# Table of formation energy, density and volume per atom for crystals of space group Cm

Here are formation energy, density and volume per atom for 18 crystals of space group Cm. The calculations used PBE and were carried out in VASP 6.6.1. The mean atomic mass follows directly from the formula of each crystal.

| crystal | mean atomic mass (u) | formation energy (eV/atom) | density (g/cm³) | volume per atom (Å³) |
|---|---|---|---|---|
| MgZn4O5 | 37 | -1.676 | 4.9 | 12.3 |
| Si4Ge4SnC | 53 | 0.198 | 4.4 | 20.2 |
| AlGa2InAsP3 | 56 | -0.378 | 4.1 | 22.8 |
| Al5Ga3Sb2As6 | 65 | -0.349 | 4.3 | 25.1 |
| AlGaIn2As2P2 | 67 | -0.319 | 4.5 | 25.0 |
| In6AsN5 | 69 | 0.154 | 6.4 | 17.9 |
| In3BAs2P2 | 71 | -0.008 | 5.0 | 23.5 |
| Ga4SbAs4P | 73 | -0.164 | 4.9 | 25.0 |
| Ta2WMo3C6 | 75 | -0.130 | 11.6 | 10.8 |
| Y2In3BAs6 | 82 | -0.320 | 5.1 | 26.8 |
| Ga2InSbAs2 | 88 | -0.239 | 5.3 | 27.7 |
| AlGaIn2Sb2As2 | 90 | -0.193 | 5.0 | 29.8 |
| Cd6TeSe3S2 | 92 | -0.473 | 5.5 | 27.8 |
| Al3Ga3Bi2Sb3As | 96 | -0.122 | 5.3 | 29.9 |
| Ga2In3Sb4As | 105 | -0.138 | 5.4 | 32.4 |
| Zn3Cd5Te8 | 111 | -0.448 | 5.5 | 33.6 |
| RbAgAu6S4 | 125 | -0.138 | 7.5 | 27.7 |
| Bi4Sb4Te3Se3 | 139 | -0.169 | 7.1 | 32.6 |

Crystals with a higher mean atomic mass mostly have a larger volume per atom as well. Ta2WMo3C6 and Al5Ga3Sb2As6 run against this tendency. The mean atomic mass of Ta2WMo3C6 is higher, at 75 u against 65 u. Yet its volume per atom is smaller, at 10.8 Å³ against 25.1 Å³. Volumes from PBE tend to be a little too large. As a result, densities tend to be a little too low.